Calculated density and volume per atom of crystals that contain copper

The table covers 10 crystals that contain copper. Their density and volume per atom were obtained from calculations with PBE in VASP 6.6.1. The mean atomic mass follows directly from the composition and is not a calculated quantity.

| crystal | density (g/cm³) | volume per atom (Å³) | mean atomic mass (u) |
|---|---|---|---|
| Al3CuPtRh (P4mm) | 8.8 | 13.9 | 74 |
| Cu2PbO2 (C2/c) | 7.7 | 15.8 | 73 |
| Ni3CuSn2 (Immm) | 8.9 | 14.9 | 80 |
| Sr2Ni3CuAs4 (C222) | 6.4 | 18.5 | 71 |
| AlCu4 (R-3m) | 7.3 | 12.7 | 56 |
| Cu2Au (CdI2 type) | 12.5 | 14.4 | 108 |
| Cu5Ag7Sn3Sb (Pmm2) | 9.1 | 17.7 | 97 |
| Gd2CuO4 (I4/mmm) | 8.0 | 13.1 | 63 |
| MgHfCu2O4 (P-3m1) | 6.2 | 13.2 | 49 |
| FeCu (I4_1/amd) | 8.4 | 11.8 | 60 |

Crystals with a higher mean atomic mass tend to have a higher density as well. Cu2PbO2 has a higher mean atomic mass than FeCu, 73 u against 60 u, but a lower density, 7.7 g/cm³ against 8.4 g/cm³. This runs against the trend.

Cu2PbO2 is less dense than FeCu although its atoms are heavier, since each atom occupies more volume, 15.8 Å³ against 11.8 Å³. Cu2Au marks the upper end of the density range with 12.5 g/cm³, and MgHfCu2O4 the lower end with 6.2 g/cm³.

Volumes from PBE tend to be slightly too large, which makes densities slightly too low.